## Computed density, mean nearest-neighbour distance and formation energy for crystals that contain vanadium

This table lists the density, mean nearest-neighbour distance and formation energy of 8 crystals that contain vanadium, calculated with MACE-MPA-0 in MACE 0.3.16. The mean atomic mass isn't a calculated result. It follows directly from the formula.

| crystal | structure | density (g/cm³) | mean atomic mass (u) | mean nearest-neighbour distance (Å) | formation energy (eV/atom) |
|---|---|---|---|---|---|
| ZrV2N3 | Immm | 6.50 | 39 | 2.05 | −1.19 |
| NbVCS | R3m | 6.07 | 47 | 2.23 | −0.70 |
| VS | WC type | 5.31 | 42 | 2.37 | −0.81 |
| HfV2Co2 | I4/mmm | 9.21 | 80 | 2.44 | 0.04 |
| ZrV2Si6 | C222 | 4.80 | 40 | 2.51 | −0.43 |
| Ti5V3Cr16 | P-43m | 6.41 | 51 | 2.54 | −0.06 |
| VTl3Se4 | I-43m | 6.86 | 122 | 2.63 | −0.56 |
| NaMg14V | P-6m2 | 1.88 | 26 | 3.11 | 0.11 |

The mean nearest-neighbour distance ranges from 2.05 Å for ZrV2N3 up to 3.11 Å for NaMg14V. The mean nearest-neighbour distance and the formation energy mostly move together, so a larger mean nearest-neighbour distance usually means a higher formation energy. Not every pair fits. The mean nearest-neighbour distance of VTl3Se4 is larger than that of HfV2Co2 (2.63 Å against 2.44 Å), and still the formation energy of VTl3Se4 is lower (−0.56 eV/atom against 0.04 eV/atom).